Table of potassium-doped crystals with change in volume per atom, substitution energy and distance to the site's neighbours

Below are change in volume per atom, substitution energy and distance to the site's neighbours for 8 potassium-doped crystals. All numbers come from our own MACE-MPA-0 calculations in MACE 0.3.16.

```
crystal     crystal structure                     defect  change in volume (%)  substitution energy (eV)  mean distance to neighbours (Å)
CsO2                   I4/mmm  K-doped, cell of 24 atoms                −3.113                      0.10                            2.998
La5Pb3               P6_3/mcm  K-doped, cell of 32 atoms                 1.198                      1.18                            3.509
CsOs2O6                 Fd-3m  K-doped, cell of 36 atoms                −0.586                      0.18                            3.148
Ba3P                 P6_3/mcm  K-doped, cell of 24 atoms                 0.230                      0.46                            3.342
BaPtP                   P2_13  K-doped, cell of 24 atoms                −0.355                      1.26                            3.703
RbScCdN2                P-4m2  K-doped, cell of 30 atoms                −0.831                     −0.06                            3.136
BaSrCa2Sn2             Pmn2_1  K-doped, cell of 24 atoms                 1.831                      1.20                            3.416
Ba2MgB6O12                R-3  K-doped, cell of 42 atoms                 2.475                      3.65                            2.991
```

The substitution energy and the change in volume per atom tend to rise together here: a higher substitution energy usually comes with a larger change in volume per atom. K-doped BaPtP and K-doped La5Pb3 do not fit the tendency. With the higher substitution energy (1.26 eV against 1.18 eV), K-doped BaPtP still has the smaller change in volume per atom (−0.355 % against 1.198 %).

Among these crystals, 4 contain barium. Their change in volume per atom averages 1.045 %, while the rest average −0.833 %. Among these crystals, K-doped Ba2MgB6O12 shows the largest change in volume per atom (2.475 %), while K-doped CsO2 shows the smallest (−3.113 %).

The energies listed are for neutral defects, where atoms move to or from the pure elements.